The 13 films with (10-10) faces that contain tellurium in the table are listed with their ionisation energy, electron affinity and minimum direct gap. These were obtained from calculations with HSE06@PBE in GPAW 26.7.0. The structures used here are those relaxed with PBEsol.

```
crystal          crystal structure                     film  ionisation energy (eV)  electron affinity (eV)  minimum direct gap (eV)
Sn3Te2Se(10-10)              P-3m1                   15.1 Å                     4.3                     4.0                     0.27
CdTe(10-10)               wurtzite                   15.9 Å                     5.6                     3.8                     1.85
Zn3Te2S(10-10)                   –   11 Å, S at the surface                     5.9                     3.6                     2.28
Zn2TeSe(10-10)                   –   7 Å, Se at the surface                     6.2                     3.5                     2.76
Zn2TeS(10-10)                    –    7 Å, S at the surface                     6.4                     3.7                     2.75
HgTe(10-10)                 P3_121                   10.4 Å                     5.1                     4.2                     0.93
Cd3Te2Se(10-10)                  –  12 Å, Se at the surface                     5.9                     4.1                     1.86
Cd3TeSe2(10-10)                  –  11 Å, Te at the surface                     5.5                     4.1                     1.46
Zn4TeSe3(10-10)                  –  14 Å, Te at the surface                     5.4                     3.5                     1.87
Cd3Te2S(10-10)                   –   12 Å, S at the surface                     5.9                     4.2                     1.78
MgTe(10-10)                 P6_3mc                   11.8 Å                     6.2                     3.4                     2.77
Zn3Te2Se(10-10)                  –  11 Å, Se at the surface                     5.9                     3.5                     2.42
ZnTe(10-10)                 P6_3mc                   11.1 Å                     5.6                     3.4                     2.17
```

A higher ionisation energy generally goes with a larger minimum direct gap. Compare Cd3Te2S(10-10) with Zn4TeSe3(10-10): the ionisation energy is 5.9 eV and 5.4 eV, so Cd3Te2S(10-10) has the higher ionisation energy. The minimum direct gap of Cd3Te2S(10-10) (1.78 eV) is nevertheless smaller than that of Zn4TeSe3(10-10) (1.87 eV). In the table, MgTe(10-10) has the largest minimum direct gap, at 2.77 eV, and Sn3Te2Se(10-10) has the smallest minimum direct gap, at 0.27 eV.